**Computed change in volume per atom and distance to the site's neighbours for point defects in crystals that contain silver**

Listed here are 18 point defects in crystals that contain silver together with their change in volume per atom and distance to the site's neighbours, which were computed with SevenNet-0 using SevenNet.

| crystal | crystal structure | defect | change in volume (%) | mean distance to neighbours (Å) |
|---|---|---|---|---|
| Li2AgF4 | C2/c | 25% Mg | 4.15 | 2.008 |
| GaAgO2 | R-3m | N-doped, cell of 28 atoms | 0.29 | 2.017 |
| SrAg2Si2 | I4/mmm | 10% Cu | -1.41 | 2.506 |
| Cu8AgN3 | Cmmm | Pb-doped, cell of 24 atoms | 4.31 | 2.531 |
| Ag3AsS4 | Pmn2_1 | 25% Bi | 2.13 | 2.573 |
| Mg2AlAgS4 | I-42m | Ca-doped, cell of 64 atoms | 1.00 | 2.674 |
| Al4Ni2AgRu | R-3m | 6.25% Si | -0.22 | 2.717 |
| AgI | I-4m2 | Te-doped, +3% biaxial strain in the (001) plane, cell of 32 atoms | 0.01 | 2.726 |
| Cu5AgSn2 | Amm2 | Co-doped, cell of 32 atoms | -0.42 | 2.758 |
| NaAgCl2 | P3m1 | 16.7% Cd | 2.22 | 2.777 |
| LiAgCl2 | C2/m | Na-doped, cell of 32 atoms | 1.89 | 2.790 |
| In4CuAg3Te8 | P-4 | Zr-doped, cell of 32 atoms | -0.25 | 2.795 |
| AgPt | R-3m | 25% Li | -3.24 | 2.830 |
| Ag | hcp | 2.78% In | 0.63 | 2.975 |
| TiAg3 | Cu3Au type | 25% Hf | 1.75 | 2.976 |
| CdAg2SnSe2S2 | Fmm2 | Br-doped, cell of 32 atoms | 2.32 | 3.017 |
| AgBiTe2 | R-3m | Sb-doped, cell of 28 atoms | -0.26 | 3.049 |
| Zr3Ag | P4/mmm | 8.33% Sc, −1% biaxial strain in the (001) plane | 0.61 | 3.133 |

The distance to the site's neighbours ranges from 2.008 Å for Li2AgF4 with 25% Mg up to 3.133 Å for Zr3Ag with 8.33% Sc. No consistent pattern links the change in volume per atom to the distance to the site's neighbours among the crystals listed.